Band gaps across crystals that contain sulfur

We ran PBE calculations in GPAW on 8 crystals that contain sulfur, and the table shows the resulting band gaps. These calculations start from structures that had already been relaxed with r2SCAN. Unlike the other columns, the mean atomic mass comes straight from the formula rather than from the calculations.

```
crystal	structure	band gap (eV)	mean atomic mass (u)
MgS	rock salt	2.81	28
AlGaCdS4	I-4	2.47	48
TaNbS5	Pmm2	0.84	62
Cd5SeS4	Cm	0.90	77
Sn4TeS3	Pm-3m	0.00	87
CdHgS2	P4/mmm	0.00	94
CdHgS2	Cm	0.35	94
SnPb5S6	C2/m	0.25	112
```

There is a general tendency for the band gap to be smaller in crystals whose mean atomic mass is higher, with some exceptions. CdHgS2 (Cm) and Sn4TeS3 break the pattern: CdHgS2 (Cm) has the higher mean atomic mass of the two (94 u versus 87 u), and still its band gap (0.35 eV) is larger than that of Sn4TeS3 (0.00 eV).